Results for crystals that contain cadmium: density and mean nearest-neighbour distance

The table lists the density and mean nearest-neighbour distance of 6 crystals that contain cadmium, calculated with PBE+D3(BJ) in VASP. Mean atomic mass is derived from the formula, not from the calculations.

| crystal | structure | density (g/cm³) | mean atomic mass (u) | mean nearest-neighbour distance (Å) |
|---|---|---|---|---|
| Cd4TeSe2S | P3m1 | 5.5 | 95.91 | 2.63 |
| Cd2AsBr | P3m1 | 5.1 | 94.91 | 2.64 |
| CdGeAs4P2 | P-6m2 | 6.1 | 68.33 | 2.60 |
| CdO | P4_2/mnm | 6.1 | 64.20 | 2.18 |
| Cd2PCl | P3m1 | 4.4 | 72.81 | 2.54 |
| Cd2HgI3Br3 | I-4m2 | 5.8 | 116.20 | 2.90 |

The extremes of mean nearest-neighbour distance are 2.90 Å for Cd2HgI3Br3 and 2.18 Å for CdO. The mean atomic mass and the mean nearest-neighbour distance tend to rise together. Where the mean atomic mass is higher, the mean nearest-neighbour distance is mostly larger. Compare Cd4TeSe2S and Cd2AsBr. The mean atomic mass is 95.91 u for Cd4TeSe2S and 94.91 u for Cd2AsBr, and the mean nearest-neighbour distance is 2.63 Å for Cd4TeSe2S and 2.64 Å for Cd2AsBr. The crystal with the higher mean atomic mass thus has the smaller mean nearest-neighbour distance, against the tendency.

Some of these crystals exist only on paper, and calculations of this kind do not show which ones can be made.